Mean nearest-neighbour distance, minimum direct gap and in-plane Young's modulus for a set of single layers

The following table presents calculated values of the mean nearest-neighbour distance, minimum direct gap and in-plane Young's modulus for 13 single layers. The calculations were performed in CP2K 2026.2 with optB88-vdW.

| crystal | mean nearest-neighbour distance (Å) | minimum direct gap (eV) | in-plane Young's modulus (N/m) |
|---|---|---|---|
| GeSnS4 | 2.4949 | 1.13 | 71.43 |
| PbCl2 | 2.9530 | 3.63 | 15.71 |
| PtO2 | 2.0572 | 2.11 | 131.47 |
| Sb2S3 | 2.7599 | 1.15 | 70.32 |
| PbI2 | 3.2898 | 2.96 | 14.19 |
| CdSe | 2.6049 | 1.32 | 21.38 |
| GeSe | 2.5842 | 2.59 | 33.19 |
| Sb2Se3 | 2.8797 | 0.97 | 65.25 |
| PbSe | 2.8409 | 2.07 | 19.55 |
| PtS2 | 2.4114 | 1.89 | 81.21 |
| MoSeS | 2.4836 | 1.53 | 112.20 |
| SnO2 | 2.1348 | 2.77 | 109.64 |
| PbBr2 | 3.0944 | 3.32 | 14.20 |

Among these crystals, the in-plane Young's modulus is highest for PtO2 (131.47 N/m) and lowest for PbI2 (14.19 N/m). As a general tendency, rather than a rule, the crystals with a higher in-plane Young's modulus are those with a smaller mean nearest-neighbour distance. The tendency does not hold for Sb2S3 and GeSe. The in-plane Young's modulus is 70.32 N/m for Sb2S3 and 33.19 N/m for GeSe, but the mean nearest-neighbour distance of Sb2S3, 2.7599 Å, is larger than the 2.5842 Å of GeSe.